For 19 crystals that contain iron, the volume per atom, formation energy and density were calculated with PBEsol using VASP, and the results are given below. Mean atomic masses come from the formulas, not from the calculations.

| crystal | volume per atom (Å³) | formation energy (eV/atom) | density (g/cm³) | mean atomic mass (u) |
|---|---|---|---|---|
| MnFe2CoB2 (Cmm2) | 8.513 | -0.37 | 8.0 | 41.20 |
| VFeO4 (Cmmm) | 9.127 | -1.92 | 5.2 | 28.46 |
| CrFe2O4 (Imma) | 10.024 | -1.54 | 5.4 | 32.53 |
| FePdB (Ima2) | 10.297 | -0.11 | 9.3 | 57.69 |
| Fe4Co (I4/m) | 10.995 | -0.01 | 8.5 | 56.46 |
| CrFeSi2 (P2_1) | 11.246 | -0.49 | 6.1 | 41.00 |
| Cr3Fe3Ge2 (Amm2) | 11.614 | -0.03 | 8.4 | 58.60 |
| Fe2As2O7 (C2/m) | 12.016 | -1.15 | 4.7 | 33.96 |
| MnFe2Ni5Pd4 (P4mm) | 12.267 | -0.06 | 10.0 | 73.81 |
| FeNi2Pt2 (Imm2) | 12.666 | -0.08 | 14.8 | 112.68 |
| Fe2Pd (CdI2 type) | 12.729 | 0.11 | 9.5 | 72.70 |
| CrFeAsP (P3m1) | 13.346 | -0.33 | 6.6 | 53.43 |
| V2FeAu (P4/mmm) | 13.378 | 0.02 | 11.0 | 88.67 |
| FePb2BiO6 (Fm-3m) | 13.466 | -1.10 | 9.6 | 77.52 |
| InFe2 (Cmmm) | 14.030 | 0.26 | 8.9 | 75.50 |
| CrInFeCu (P4mm) | 14.050 | 0.41 | 8.5 | 71.55 |
| La2FeBiO6 (R-3) | 14.266 | -2.32 | 7.4 | 63.86 |
| FeSe (NiAs type) | 14.656 | -0.14 | 7.6 | 67.41 |
| BaAl9Fe2 (P6/mmm) | 17.738 | -0.34 | 3.8 | 40.99 |

A higher mean atomic mass is, as a rule, accompanied by a higher density. FeSe and Fe4Co go against this tendency. The mean atomic mass of FeSe is higher (67.41 u against 56.46 u), yet its density is lower: 7.6 g/cm³ against 8.5 g/cm³. FeSe has the heavier atoms yet is the less dense of the two. Its atoms take up more room, with a volume per atom of 14.656 Å³ against 10.995 Å³ for Fe4Co. Since density is mean atomic mass divided by volume per atom, this larger volume accounts for the lower density. The density is highest for FeNi2Pt2 (14.8 g/cm³) and lowest for BaAl9Fe2 (3.8 g/cm³).

The calculations do not settle which of these crystals can actually be made. Some of them exist only on paper.